Densities of states near the Fermi level for crystals of four elements

For 18 crystals of four elements we calculated the densities of states near the Fermi level with PBEsol in Elk 10.4.9. The values are set out in the following table. The crystal structures were relaxed beforehand with r2SCAN. Mean atomic masses are taken from the formulae rather than from the calculations.

| crystal | structure | DOS within 0.2 eV of the Fermi level (states/eV per atom) | mean atomic mass (u) |
|---|---|---|---|
| HfTa2NbMo4 | P4/mmm | 0.95 | 127.14 |
| ZrMoCN | P3m1 | 0.75 | 53.30 |
| RbWAs2F | P4/mmm | 0.58 | 87.63 |
| ZrTiSiGe | Pmmm | 0.54 | 59.95 |
| RbWP2F | P4/mmm | 0.53 | 70.05 |
| Zr2HfTiN2 | Amm2 | 0.51 | 72.80 |
| LiInAuSn | F-43m | 0.46 | 109.36 |
| NbWCN | P3m1 | 0.45 | 75.69 |
| Ta2WMoP4 | Pmm2 | 0.44 | 95.70 |
| Nb2Cr2CN | P4mm | 0.42 | 52.64 |
| Al4NiPt2Ir | Cmmm | 0.35 | 93.63 |
| RbWN2F | P4/mmm | 0.33 | 63.26 |
| TiMo3CN3 | P3m1 | 0.32 | 48.72 |
| ZrTi2VC4 | C2/m | 0.29 | 35.74 |
| Zr2Hf2CN3 | P3m1 | 0.26 | 74.18 |
| LiZnAuSn | F-43m | 0.25 | 97.00 |
| LiAgAuSn | F-43m | 0.23 | 107.62 |
| Ta2WCN2 | Pm | 0.15 | 97.63 |

The density of states near the Fermi level shows no clear dependence on the mean atomic mass in these results. The mean atomic mass hardly differs between ZrMoCN and Nb2Cr2CN (53.30 u, 52.64 u), whereas the density of states near the Fermi level does (0.75 states/eV per atom, 0.42 states/eV per atom).